Calculated formation energy, elastic constant C11 and elastic constant C44 of crystals of three elements

For 21 crystals of three elements, the formation energy, elastic constant C11 and elastic constant C44 were calculated in UPET at the PET-OMat-S level and are listed in the table. Only the mean atomic mass is not a calculated value. It is derived from the formula.

```json
[
  {"crystal": "GaBN2 (R3m)", "formation energy (eV/atom)": -0.48, "C11 (GPa)": 343.83, "C44 (GPa)": 129.2, "mean atomic mass (u)": 27.1},
  {"crystal": "Ti5C2N3 (P-6m2)", "formation energy (eV/atom)": -0.95, "C11 (GPa)": 432.54, "C44 (GPa)": 37.7, "mean atomic mass (u)": 30.5},
  {"crystal": "Cr2Cu2C (P4/mmm)", "formation energy (eV/atom)": 0.52, "C11 (GPa)": 291.52, "C44 (GPa)": 83.6, "mean atomic mass (u)": 48.6},
  {"crystal": "Al6CuPt (P-6m2)", "formation energy (eV/atom)": -0.25, "C11 (GPa)": 106.43, "C44 (GPa)": 12.2, "mean atomic mass (u)": 52.6},
  {"crystal": "PrMn3C2 (P6/mmm)", "formation energy (eV/atom)": -0.03, "C11 (GPa)": 317.73, "C44 (GPa)": 124.3, "mean atomic mass (u)": 55.0},
  {"crystal": "Mn2FeCo (Heusler)", "formation energy (eV/atom)": 0.03, "C11 (GPa)": 233.52, "C44 (GPa)": 125.9, "mean atomic mass (u)": 56.2},
  {"crystal": "CoNi2Cu (P4mm)", "formation energy (eV/atom)": 0.05, "C11 (GPa)": 324.54, "C44 (GPa)": 115.9, "mean atomic mass (u)": 60.0},
  {"crystal": "Na3I2Br (P-6m2)", "formation energy (eV/atom)": -1.44, "C11 (GPa)": 26.61, "C44 (GPa)": 4.5, "mean atomic mass (u)": 67.1},
  {"crystal": "Mn2TeS (R3m)", "formation energy (eV/atom)": -0.25, "C11 (GPa)": 37.80, "C44 (GPa)": 3.5, "mean atomic mass (u)": 67.4},
  {"crystal": "Co2NiRu (P3m1)", "formation energy (eV/atom)": 0.11, "C11 (GPa)": 357.14, "C44 (GPa)": 87.9, "mean atomic mass (u)": 69.4},
  {"crystal": "Ta3Nb5P8 (P3m1)", "formation energy (eV/atom)": -0.96, "C11 (GPa)": 274.47, "C44 (GPa)": 181.6, "mean atomic mass (u)": 78.4},
  {"crystal": "Ga2InAs3 (I-4m2)", "formation energy (eV/atom)": -0.28, "C11 (GPa)": 103.32, "C44 (GPa)": 40.0, "mean atomic mass (u)": 79.8},
  {"crystal": "CoCuRu2 (P-6m2)", "formation energy (eV/atom)": 0.22, "C11 (GPa)": 391.15, "C44 (GPa)": 91.2, "mean atomic mass (u)": 81.2},
  {"crystal": "ZnPbS2 (P4/mmm)", "formation energy (eV/atom)": -0.32, "C11 (GPa)": 89.96, "C44 (GPa)": 21.3, "mean atomic mass (u)": 84.2},
  {"crystal": "LaYGe4 (P6/mmm)", "formation energy (eV/atom)": -0.58, "C11 (GPa)": 73.75, "C44 (GPa)": 23.3, "mean atomic mass (u)": 86.4},
  {"crystal": "ZnNiSn2 (P-3m1)", "formation energy (eV/atom)": -0.15, "C11 (GPa)": 113.06, "C44 (GPa)": 32.5, "mean atomic mass (u)": 90.4},
  {"crystal": "Mn3CoTe4 (P-3m1)", "formation energy (eV/atom)": -0.11, "C11 (GPa)": 79.29, "C44 (GPa)": 29.9, "mean atomic mass (u)": 91.8},
  {"crystal": "Fe5NiTe6 (P-3m1)", "formation energy (eV/atom)": 0.04, "C11 (GPa)": 83.49, "C44 (GPa)": 31.9, "mean atomic mass (u)": 92.0},
  {"crystal": "RbHgBr3 (cubic perovskite)", "formation energy (eV/atom)": -1.07, "C11 (GPa)": 36.47, "C44 (GPa)": 6.1, "mean atomic mass (u)": 105.2},
  {"crystal": "Hf3Ti2Ge3 (P6_3/mcm)", "formation energy (eV/atom)": -0.74, "C11 (GPa)": 250.83, "C44 (GPa)": 73.0, "mean atomic mass (u)": 106.1},
  {"crystal": "TbLuTe2 (R-3m)", "formation energy (eV/atom)": -1.21, "C11 (GPa)": 89.75, "C44 (GPa)": 50.2, "mean atomic mass (u)": 147.3}
]
```

- There is a general tendency for the elastic constant C44 to be higher in crystals where the elastic constant C11 is higher.
- The tendency does not hold for Ti5C2N3 and Mn2FeCo. With an elastic constant C11 of 432.54 GPa against 233.52 GPa, Ti5C2N3 still has an elastic constant C44 of 37.7 GPa, which is lower than the 125.9 GPa of Mn2FeCo.
- Among the 3 crystals that contain carbon, the elastic constant C11 averages 347.26 GPa. The other crystals average 167.52 GPa.